Crystals that contain copper and their calculated mean nearest-neighbour distance and minimum direct gap

For 9 crystals that contain copper the table gives mean nearest-neighbour distance and minimum direct gap. The numbers were calculated with PBE+U, run in VASP. Mean atomic mass is read off the composition, so it is not a result of the runs.

| crystal | mean atomic mass (u) | mean nearest-neighbour distance (Å) | minimum direct gap (eV) |
|---|---|---|---|
| CuI (zinc blende) | 95.2 | 2.6556 | 2.120 |
| InCuSeS (Cc) | 72.3 | 2.4127 | 0.319 |
| K2CuSb (Cmcm) | 65.9 | 3.0570 | 1.401 |
| GaCuSeS (Cc) | 61.1 | 2.3491 | 0.844 |
| Cu2S (Pn-3m) | 53.1 | 2.1507 | 2.318 |
| GaInCu2O4 (P-3m1) | 47.0 | 1.9178 | 1.504 |
| ScGaCu2O4 (P-3m1) | 38.2 | 1.9015 | 2.087 |
| AlGaCu2O4 (P-3m1) | 36.0 | 1.8886 | 2.765 |
| ScAlCu2O4 (P-3m1) | 32.9 | 1.8937 | 2.982 |

The largest mean nearest-neighbour distance belongs to K2CuSb, at 3.0570 Å, and the smallest mean nearest-neighbour distance to AlGaCu2O4, at 1.8886 Å. A larger mean nearest-neighbour distance usually comes with a higher mean atomic mass here, with some exceptions. K2CuSb breaks this: its mean nearest-neighbour distance is larger than that of CuI, 3.0570 Å against 2.6556 Å, yet its mean atomic mass is lower, 65.9 u against 95.2 u.